**Density of states near the Fermi level, work function and mean nearest-neighbour distance of films that contain silicon**

We start with a table of 10 films that contain silicon. Its columns show the density of states near the Fermi level, work function and mean nearest-neighbour distance, each calculated with the unnamed code at the r2SCAN level.

| crystal | crystal structure | film | DOS within 0.2 eV of the Fermi level (states/eV per atom) | work function (eV) | mean nearest-neighbour distance (Å) |
|---|---|---|---|---|---|
| FeSi(110) | CsCl type | 9.7 Å | 0.362 | 5.0 | 2.33 |
| CoSi2(110) | fluorite | 5.6 Å | 0.465 | 5.0 | 2.27 |
| Co2NiSi6(11-20) | P-3m1 | 5.7 Å | 0.493 | 4.9 | 2.28 |
| Si3C(11-20) | – | 8 Å, Si at the surface | 0.262 | 4.8 | 1.99 |
| MoSiC2(11-20) | P6_3mc | 4.7 Å | 0.311 | 4.7 | 1.86 |
| Pd5PtSi3(010) | Amm2 | 16.7 Å | 0.207 | 4.7 | 2.42 |
| Pd4Si3Ge(001) | – | 12 Å, Ge at the surface | 0.364 | 4.6 | 2.43 |
| YNi2Si2(100) | I4/mmm | 3.9 Å | 0.690 | 4.3 | 2.34 |
| BaPt4Si4(001) | I4/m | 6.9 Å | 0.427 | 4.1 | 2.47 |
| LaCoSi(100) | – | 8 Å, Si at the surface | 0.475 | 2.9 | 2.44 |

- The largest mean nearest-neighbour distance in this table is that of BaPt4Si4(001), 2.47 Å, while the smallest is that of MoSiC2(11-20), 1.86 Å.
- The mean nearest-neighbour distance and the work function tend to move in opposite directions in this table, although not without exception.
- Not every pair follows this. The work function of FeSi(110) (5.0 eV) is larger than that of MoSiC2(11-20) (4.7 eV), even though FeSi(110) has a larger mean nearest-neighbour distance, 2.33 Å against 1.86 Å.
- Although Pd4Si3Ge(001) and LaCoSi(100) are almost level in mean nearest-neighbour distance (2.43 Å against 2.44 Å), the work function of Pd4Si3Ge(001) is 4.6 eV and that of LaCoSi(100) is 2.9 eV.